**Films that contain tellurium: electron affinity, surface energy and ionisation energy**

This table covers 13 films that contain tellurium. The columns give electron affinity, surface energy and ionisation energy, calculated with PBEsol in PySCF.

| crystal | crystal structure | film | electron affinity (eV) | surface energy (J/m²) | ionisation energy (eV) |
|---|---|---|---|---|---|
| Eu2TeSe(110) | P4/mmm | 6.2 Å | 3.530 | 0.3 | 3.71 |
| BaTe(110) | rock salt | 4.9 Å | 1.679 | 0.5 | 3.96 |
| SnPbTeS(11-20) | R3m | 6.5 Å | 4.027 | 0.5 | 4.35 |
| Sn5Te4Se(11-20) | R-3m | 8.8 Å | 4.054 | 0.3 | 4.47 |
| Pb2TeSe(11-20) | R-3m | 8.9 Å | 3.726 | 0.4 | 4.54 |
| Ge2TeS(010) | Cm | 9.9 Å | 4.091 | 0.4 | 4.65 |
| Ge2Sb2Te5(110) | P-1 | 10.1 Å | 4.504 | 0.2 | 4.69 |
| GeSnTeS(11-20) | R3m | 4.2 Å | 3.795 | 0.3 | 4.78 |
| HgTe(11-20) | wurtzite | 9.2 Å | 3.846 | 0.1 | 4.97 |
| InAuTe2(11-20) | P3m1 | 4.5 Å | 3.582 | 0.2 | 4.99 |
| Cd5Te4Se(11-20) | R3m | 9.1 Å | 3.848 | 0.2 | 5.29 |
| AgInTe2(11-20) | P3m1 | 4.6 Å | 3.664 | 0.2 | 5.34 |
| In2TeS(110) | Pmn2_1 | 7.8 Å | 4.670 | 0.2 | 5.39 |

A higher ionisation energy mostly goes with a lower surface energy. AgInTe2(11-20) and HgTe(11-20) break the trend. The ionisation energy is higher for AgInTe2(11-20) (5.34 eV) than for HgTe(11-20) (4.97 eV). The surface energy is higher for AgInTe2(11-20) (0.2 J/m²) than for HgTe(11-20) (0.1 J/m²). Compare Ge2TeS(010) and Ge2Sb2Te5(110). The ionisation energy is 4.65 eV and 4.69 eV, nearly equal. The surface energy is 0.4 J/m² and 0.2 J/m², clearly different.